Minimum direct gaps across crystals that contain sulfur

The values below are calculated with PBEsol+D3 in PySCF and cover the minimum direct gaps of 12 crystals that contain sulfur. All crystal structures are relaxed beforehand with PBE+D3(BJ). The mean atomic mass is fixed by the formula and needs no calculation.

| crystal | mean atomic mass (u) | minimum direct gap (eV) |
|---|---|---|
| Al2SeS (R3m) | 41 | 2.3 |
| Al4Se3S (P3m1) | 47 | 2.0 |
| Sb2S2IBr (Pmn2_1) | 86 | 1.7 |
| SnS2 (CdI2 type) | 61 | 1.5 |
| SnS2 (P6_3mc) | 61 | 1.4 |
| In2SeS (P2_1/m) | 85 | 1.1 |
| Sn2SeS3 (P3m1) | 69 | 1.0 |
| Ga4Se3S (P3m1) | 68 | 0.7 |
| InS (P6_3/mmc) | 73 | 0.7 |
| In3Se2S (Cm) | 89 | 0.3 |
| In4Se3S (P3m1) | 91 | 0.3 |
| In4Se3S (Cm) | 91 | 0.2 |

In most cases, the crystal with the higher mean atomic mass has the smaller minimum direct gap. Sb2S2IBr departs from this trend: its mean atomic mass is higher than that of Ga4Se3S (86 u against 68 u), yet its minimum direct gap is larger (1.7 eV against 0.7 eV). For the 5 crystals that contain indium, we find a mean minimum direct gap of 0.5 eV. The remaining crystals average 1.5 eV.